The table lists the net spin moment per atom and volume per atom of 15 crystals that contain iron, calculated with PBE in VASP. Mean atomic masses need no calculation of the kind above. They are read off the chemical formula.

```
crystal	structure	net moment per atom (μB)	mean atomic mass (u)	volume per atom (Å³)
Cr3FeO6	R3	0.200	30.8	9.86
Ti4Fe4Si7	I4/mmm	0.118	40.8	13.00
Fe3Co5B4	Amm2	0.919	42.1	8.82
FeCuC	Fdd2	0.000	43.8	9.43
Sr2Fe2S2OF2	I4/mmm	0.868	45.0	16.48
Cr4Fe2C	Fd-3m	0.316	47.4	10.59
Cr3Fe2NiC	Fd-3m	0.421	48.3	10.59
Fe4P	P-43m	1.534	50.9	13.61
Zr2Mn3Fe9As7	P-6	0.824	65.4	13.48
Y3Ga10Fe	Pmmm	0.000	72.8	19.34
YFe2Sb2	I4/mmm	1.075	88.8	20.89
La5Al2Fe3	I2_13	0.000	91.6	23.28
FePtSi	Fdd2	0.681	93.0	14.57
Ta5Fe4Si4	I4/m	0.000	95.4	13.85
Hf9FeMo4	P6_3/mmc	0.000	146.1	19.57
```

In this table the net spin moment per atom and the mean atomic mass show no clear relation.